**Table of calculated maximum shift of a host atom and outward shift of the neighbours: aluminium vacancies**

This table gives calculated values, not measured ones: the maximum shift of a host atom and outward shift of the neighbours of 10 aluminium vacancies, obtained with r2SCAN in VASP.

| crystal | crystal structure | defect | max. shift of a host atom (Å) | mean outward shift of neighbours (Å) |
|---|---|---|---|---|
| AlIr3 | Cu3Au type | Al vacancy, cell of 31 atoms | 0.0 | -0.03 |
| ScAl3C3 | P6_3/mmc | Al vacancy (4-fold site), cell of 41 atoms | 0.3 | 0.11 |
| AlWMo2 | Heusler | Al vacancy, cell of 31 atoms | 0.2 | -0.19 |
| AlGa2Sb3 | Pm | Al vacancy (site 2 of 2), cell of 23 atoms | 0.3 | -0.20 |
| Ti2AlC | P6_3/mmc | Al vacancy, cell of 31 atoms | 0.0 | 0.01 |
| Al3SbAs2 | P3m1 | Al vacancy (site 3 of 6), cell of 35 atoms | 0.1 | 0.03 |
| TiAl6Mo | C2/m | Al vacancy (next to 8 Al, 2 Mo and 2 Ti), cell of 23 atoms | 0.1 | -0.02 |
| AlGa3AsP3 | P3m1 | Al vacancy, cell of 31 atoms | 0.2 | -0.01 |
| Al2GaBAs4 | Cm | Al vacancy (site 2 of 2), cell of 31 atoms | 0.4 | -0.17 |
| Al4InAs2P3 | R3m | Al vacancy (site 1 of 4), cell of 39 atoms | 0.3 | 0.02 |

We find no clear link between the outward shift of the neighbours and the maximum shift of a host atom in this set.